This table holds lattice parameter a and formation energy for 6 crystals of space group I-42d that contain sulfur. The values come from optB88-vdW calculations run in CP2K 2026.2.

| crystal | a (Å) | formation energy (eV/atom) |
|---|---|---|
| AgGaS2 | 5.818 | -0.6451 |
| SiS2 | 5.435 | -0.7875 |
| MgCdS2 | 5.822 | -1.1857 |
| GaAuS2 | 5.711 | -0.4692 |
| LiGaS2 | 5.582 | -1.2068 |
| GaCuS2 | 5.397 | -0.7223 |

Of all entries, MgCdS2 has the largest lattice parameter a (5.822 Å) and GaCuS2 the smallest lattice parameter a (5.397 Å). In this table, the formation energy and the lattice parameter a are not related in any clear way.